## Computed estimated Vickers hardness, lattice parameter a and elastic constant C33 for a set of crystals with the wurtzite structure

The table below lists the estimated Vickers hardness, lattice parameter a and elastic constant C33 of 7 crystals with the wurtzite structure, as calculated with PBEsol+D3(BJ) in SIESTA 5.4.2.

| crystal | estimated Vickers hardness (GPa) | a (Å) | C33 (GPa) |
|---|---|---|---|
| SiC | 28 | 3.073 | 556 |
| GeC | 22 | 3.218 | 446 |
| GaN | 15 | 3.177 | 373 |
| GaP | 8 | 3.824 | 188 |
| GaAs | 6 | 3.981 | 157 |
| InP | 5 | 4.135 | 134 |
| InAs | 4 | 4.282 | 113 |

The highest estimated Vickers hardness in this set belongs to SiC (28 GPa), and the lowest estimated Vickers hardness belongs to InAs (4 GPa). Sorting the crystals by estimated Vickers hardness gives exactly the same order as sorting them by elastic constant C33, with no exception.